### Films that contain tantalum: surface energy and work function

SIESTA 5.4.2 was used to calculate the surface energy and work function of 9 films that contain tantalum with PBE, and the results were entered in the table.

```
crystal         crystal structure   film  surface energy (J/m²)  work function (eV)
HfTaNbC3(110)                I4mm  9.1 Å                    1.5                3.35
TaNbC2(11-20)               P-6m2  3.7 Å                    2.2                3.64
Ta3B2(100)                 P4/mbm  9.3 Å                    3.5                3.64
TaNb2N3(10-10)                R32  8.9 Å                    3.1                3.78
Ta2NbC3(10-10)              P-3m1  5.5 Å                    3.4                4.05
TaRuN(100)                 P4/nmm  4.5 Å                    2.8                4.06
TaCo2Ag(110)              Heusler  4.3 Å                    2.1                4.39
TaW2(010)                    Fmmm  6.9 Å                    3.3                4.56
TaPd3(100)                 I4/mmm  3.9 Å                    2.1                4.73
```

Of the crystals listed, TaPd3(100) had the largest work function, 4.73 eV, and HfTaNbC3(110) had the smallest work function, 3.35 eV. Sorting the crystals by surface energy left their values of work function without any clear pattern.